# Calculated elastic constant C13, elastic constant C33, mean nearest-neighbour distance and elastic constant C12 for crystals that contain tantalum

This table gives the elastic constant C13, elastic constant C33, mean nearest-neighbour distance and elastic constant C12 of 15 crystals that contain tantalum. The values are results of calculations with SevenNet-0 in SevenNet.

| crystal | structure | C13 (GPa) | C33 (GPa) | mean nearest-neighbour distance (Å) | C12 (GPa) |
|---|---|---|---|---|---|
| TaW2Mo2 | I4/mmm | 215.26 | 283 | 2.7243 | 229.1 |
| TaCu2Rh | P4/mmm | 122.61 | 203 | 2.6900 | 154.8 |
| TaCo2Ag | P4/mmm | 165.58 | 229 | 2.6506 | 116.0 |
| TaMnZnAl9 | P-6m2 | 63.56 | 95 | 2.6372 | 90.1 |
| ScTaMnCo | P4mm | 156.68 | 223 | 2.6332 | 159.5 |
| TiTaCo3Ru3 | P-4m2 | 193.30 | 261 | 2.6282 | 214.2 |
| Ba3TaSn2O9 | P4/mmm | 54.66 | 191 | 2.2429 | 68.6 |
| TaNb5C3N3 | P-62m | 195.85 | 425 | 2.2020 | 239.5 |
| TaPb2BiO6 | R-3 | 76.43 | 146 | 2.1716 | 108.9 |
| Ta6CN2 | P312 | 232.39 | 388 | 2.1705 | 221.6 |
| Ta3Al3C5 | P6_3/mmc | 132.48 | 289 | 2.0733 | 176.4 |
| Ca2TaAlO6 | P4/mmm | 103.62 | 283 | 2.0551 | 97.0 |
| Sr3Ta2O8 | R-3m | 70.50 | 196 | 2.0059 | 48.1 |
| TaSi2C3 | P3m1 | 132.36 | 382 | 1.9315 | 143.9 |
| Li2TaPO6 | R3 | 123.93 | 330 | 1.8033 | 72.8 |

On the whole, the elastic constant C12 is higher where the elastic constant C13 is higher. This is a tendency, not a law. Not every pair follows this. Li2TaPO6 has an elastic constant C13 of 123.93 GPa, and TaPb2BiO6 one of 76.43 GPa. The elastic constant C12 of Li2TaPO6 is lower, however, at 72.8 GPa compared with 108.9 GPa. On average, the elastic constant C12 is 79.1 GPa for the 5 crystals that contain oxygen, and 174.5 GPa for the rest. Of all entries, TaNb5C3N3 has the highest elastic constant C12 (239.5 GPa). At the other end stands Sr3Ta2O8, with 48.1 GPa.